**Formation energy and Young's modulus for a set of crystals that contain bismuth**

The table lists the formation energy and Young's modulus of 12 crystals that contain bismuth, calculated with PET-OMAD-S+D3(BJ) in UPET.

```
crystal              formation energy (eV/atom)  Young's modulus (GPa)
Mg3Bi2S2Cl8 (C2/m)                        -1.29                   37.9
BiPS4 (I-4)                               -0.35                   46.9
In5BiSb4 (R3m)                             0.04                   50.5
BiSb3Te4Se2 (Pm)                          -0.21                   53.9
Bi4Sb4Te6Se5S (Pm)                        -0.27                   56.4
Bi4Sb4Te6Se3S3 (Pm)                       -0.29                   57.7
BiSb3Se2S4 (Cm)                           -0.37                   58.2
BiSb3Se6 (R3m)                            -0.28                   59.5
BiSbTeSe2 (C2/m)                          -0.24                   59.9
BiSbTeSe2 (R3m)                           -0.24                   60.5
Bi2Sb2Te2Se3S (Cm)                        -0.25                   61.1
AlGa2BiN4 (Pm)                            -0.40                  135.6
```

No clear link between formation energy and Young's modulus appears in these data. At 135.6 GPa, the Young's modulus of AlGa2BiN4 is the highest in the table. At 37.9 GPa, that of Mg3Bi2S2Cl8 is the lowest.